For 8 gallium-doped crystals that contain nitrogen, the table gives the change in volume per atom and substitution energy as calculated with MACE-MPA-0+D3(BJ) in MACE.

| crystal | crystal structure | defect | change in volume (%) | substitution energy (eV) |
|---|---|---|---|---|
| Mg2SiSnN4 | C2 | Ga-doped, cell of 32 atoms | 2.2 | 3.326 |
| Mg4Si3SnN8 | C2 | Ga-doped, cell of 32 atoms | 1.9 | 2.917 |
| InAlN2 | I-42d | Ga-doped, cell of 40 atoms | 0.6 | 1.878 |
| CaGeN2 | I-42d | Ga-doped, cell of 32 atoms | 0.5 | 0.571 |
| Al2In3As4N | R3m | Ga-doped, cell of 30 atoms | 0.1 | 0.210 |
| Si3Ge3N8 | R3 | Ga-doped, cell of 28 atoms | -0.1 | 0.127 |
| ZnN2O6 | Pa-3 | Ga-doped, cell of 36 atoms | 0.0 | -0.105 |
| ZnSiN2 | R3m | Ga-doped, cell of 28 atoms | -0.2 | -0.590 |

We find the highest substitution energy for Ga-doped Mg2SiSnN4, at 3.326 eV, and the lowest substitution energy for Ga-doped ZnSiN2, at -0.590 eV. On the whole, the crystals with the higher substitution energy also have the larger change in volume per atom. Ga-doped Si3Ge3N8 and Ga-doped ZnN2O6 break the tendency. The substitution energy is higher for Ga-doped Si3Ge3N8 (0.127 eV, against -0.105 eV), while the change in volume per atom is smaller for Ga-doped Si3Ge3N8 (-0.1 %, against 0.0 %). The defect energies assume neutral defects and atoms exchanged with the pure elements.